### Results for crystals of space group R3m: volume per atom and elastic constant C33

In the table, calculated values of the volume per atom and elastic constant C33 are given for 11 crystals of space group R3m. The calculations were performed with MACE at the MACE-MPA-0+D3(BJ) level.

```
crystal      volume per atom (Å³)  C33 (GPa)
As2Te2S                     24.36      59.99
Li3NbTe3Se                  31.64      18.69
Ga2In3As3P2                 25.30     120.15
Al5As3P2                    21.66     166.70
MgZnSe2                     24.44      98.63
Al2AsP                      21.35     168.34
Sb2Te2S                     28.39      61.30
MnBi2Te2Se2                 28.15      61.12
CdPbSeS                     24.10      90.56
YSc3AlN5                    11.25     438.86
MgScGaO4                    11.37     237.67
```

A higher elastic constant C33 is, in most cases, accompanied by a smaller volume per atom. A departure from this tendency is seen for Ga2In3As3P2 and As2Te2S. Although the elastic constant C33 of Ga2In3As3P2 (120.15 GPa) is higher than that of As2Te2S (59.99 GPa), its volume per atom is larger, at 25.30 Å³ against 24.36 Å³.